The table lists the longitudinal speed of sound, elastic constant C11, elastic constant C12 and elastic constant C44 of 18 crystals of two elements, which we calculate with RPBE in VASP.

| crystal | structure | longitudinal speed of sound (km/s) | C11 (GPa) | C12 (GPa) | C44 (GPa) |
|---|---|---|---|---|---|
| PbTe | rock salt | 2.92 | 92 | 6.2 | 13.90 |
| LiGa2 | fluorite | 2.95 | 36 | 28.2 | 5.60 |
| InSb | zinc blende | 3.32 | 49 | 24.1 | 23.82 |
| PbS | rock salt | 3.51 | 114 | 16.8 | 20.45 |
| GaAs | zinc blende | 4.55 | 88 | 32.8 | 46.25 |
| InP | zinc blende | 4.62 | 81 | 40.6 | 40.16 |
| RuGe | CsCl type | 5.36 | 375 | 114.6 | 41.59 |
| HfN | rock salt | 5.82 | 556 | 109.4 | 113.01 |
| NbAs | I4_1md | 5.88 | 255 | 132.1 | 82.31 |
| GaP | zinc blende | 5.92 | 118 | 46.9 | 62.06 |
| TiRu | CsCl type | 6.43 | 396 | 108.7 | 83.42 |
| AlRu | CsCl type | 6.59 | 307 | 141.4 | 121.71 |
| RuSi | CsCl type | 6.80 | 484 | 130.8 | 71.54 |
| NbP | I4_1md | 7.12 | 313 | 144.1 | 101.56 |
| WN2 | P-6m2 | 7.35 | 567 | 181.3 | 222.45 |
| ZrN | rock salt | 7.76 | 501 | 107.0 | 114.00 |
| ScN | rock salt | 9.58 | 355 | 102.2 | 160.36 |
| SiC | zinc blende | 12.01 | 375 | 120.9 | 235.94 |

The highest longitudinal speed of sound belongs to SiC, with 12.01 km/s. At the other end, the longitudinal speed of sound of PbTe is lowest, with 2.92 km/s. Crystals with a higher longitudinal speed of sound tend to have a higher elastic constant C44 as well, although the trend is not strict.

RuSi departs from this trend: its longitudinal speed of sound is higher than that of HfN (6.80 km/s against 5.82 km/s), yet its elastic constant C44 is lower (71.54 GPa against 113.01 GPa). Separating the 4 crystals that contain nitrogen from the rest gives mean values of longitudinal speed of sound of 7.63 km/s and 5.57 km/s, respectively.